The table below holds calculated values of mean nearest-neighbour distance, layer spacing and electron affinity for 9 sheets that contain germanium. All of them come from r2SCAN+D3(BJ) runs in GPAW.

```
crystal                    form  mean nearest-neighbour distance (Å)  layer spacing (Å)  electron affinity (eV)
GeAs                   2 layers                                2.443             6.7995                   3.843
GeSe2      parallel, Se over Se                                2.549             6.7488                   5.709
GeSn2Se6               2 layers                                2.627             6.2258                   5.522
GeSn3Se8               2 layers                                2.644             6.2207                   5.525
GeSnSe2S2              2 layers                                2.511             6.1670                   5.634
CdGeBr6                2 layers                                2.531             6.1549                   5.449
Ge2CO2                 5 layers                                1.833             6.0759                   5.740
GeAsSe                 3 layers                                2.391             5.9853                   3.796
GeS2                   2 layers                                2.236             5.5503                   4.206
```

The layer spacing and the electron affinity show no clear relation in this table.